### Table of mean nearest-neighbour distance, layer spacing, energy above the bulk and work function for sheets that contain hafnium

The table lists the mean nearest-neighbour distance, layer spacing, energy above the bulk and work function of 11 sheets that contain hafnium, as calculated with PBE+D3(BJ) in VASP.

\begin{tabular}{lrrrrr}
\hline
crystal & form & mean nearest-neighbour distance (Å) & layer spacing (Å) & energy above the bulk (J/m²) & work function (eV) \\
\hline
HfSnSe2S2 & 4 layers & 2.60 & 6.025 & 0.38 & 5.92 \\
HfVS4 & 4 layers & 2.41 & 5.606 & 0.54 & 5.83 \\
Hf2VSe6 & 2 layers & 2.58 & 6.031 & 0.50 & 5.43 \\
ZrHfTi2Se8 & 2 layers & 2.59 & 5.997 & 0.52 & 5.34 \\
ZrHfTiSe6 & 2 layers & 2.61 & 6.020 & 0.49 & 5.33 \\
HfTiSe4 & 3 layers & 2.58 & 6.008 & 0.50 & 5.31 \\
Hf2TiSe6 & 2 layers & 2.61 & 6.040 & 0.48 & 5.27 \\
ZrHfTeSe3 & 2 layers & 2.70 & 6.269 & 0.46 & 5.04 \\
Hf2TaSe4S2 & 2 layers & 2.57 & 6.046 & 0.49 & 5.03 \\
ZrHf2Te2Se4 & 2 layers & 2.71 & 6.333 & 0.46 & 4.98 \\
HfTe2 & 4 layers & 2.87 & 6.606 & 0.55 & 4.75 \\
\hline
\end{tabular}

In general, the work function is smaller where the layer spacing is larger. An exception is seen for HfSnSe2S2 and ZrHfTi2Se8: HfSnSe2S2 has the larger layer spacing of the two (6.025 Å against 5.997 Å), yet its work function is larger (5.92 eV against 5.34 eV). The 3 crystals that contain tellurium have a mean work function of 4.92 eV, against 5.43 eV for the remaining crystals. HfSnSe2S2 shows the largest work function of the table and HfTe2 the smallest.